This table holds calculated values of the volume per atom and c/a ratio for 10 crystals of space group P-3m1. The calculations were done in the unnamed code at the PBEsol level.

```
crystal  volume per atom (Å³)   c/a
Li2NiO2                   8.3  1.62
Mn3N2                     8.8  2.23
W2C                      12.1  1.54
BaH2                     14.0  0.84
Al3Pt2                   15.9  1.23
Tl2GeF6                  15.9  0.84
CaCd2P2                  21.6  1.63
Na2S                     21.7  0.95
PtTe2                    23.0  1.24
Mg3Sb2                   25.8  1.58
```

Knowing the c/a ratio of a crystal here tells us little about its volume per atom. Although Al3Pt2 and PtTe2 share nearly the same c/a ratio, 1.23 and 1.24, they differ clearly in volume per atom, which is 15.9 Å³ for Al3Pt2 and 23.0 Å³ for PtTe2.